This table gathers calculated values of basal-plane Drude plasma energy and maximum zone-centre phonon frequency without LO shift for 6 crystals of three elements. The calculations used r2SCAN and were run in the unnamed plane-wave code.

| crystal | structure | basal-plane Drude plasma energy (eV) | max. phonon at Γ, no LO shift (cm⁻¹) |
|---|---|---|---|
| HfTiC2 | R-3m | 3.697 | 716.25 |
| Hf2PC | P-3m1 | 3.736 | 532.57 |
| ZrTaSi2 | R-3m | 4.383 | 373.23 |
| WMoN2 | P3m1 | 4.569 | 724.50 |
| NiCu2Ag | P4/mmm | 5.832 | 240.09 |
| Pt2WMo | P4/mmm | 6.686 | 219.82 |

At the two ends of the maximum zone-centre phonon frequency without LO shift range sit WMoN2, with 724.50 cm⁻¹, and Pt2WMo, with 219.82 cm⁻¹. Crystals with a higher maximum zone-centre phonon frequency without LO shift tend to have a lower basal-plane Drude plasma energy. Compare WMoN2 and Hf2PC: the maximum zone-centre phonon frequency without LO shift is higher for WMoN2 (724.50 cm⁻¹ against 532.57 cm⁻¹), while the basal-plane Drude plasma energy of WMoN2 is higher (4.569 eV against 3.736 eV).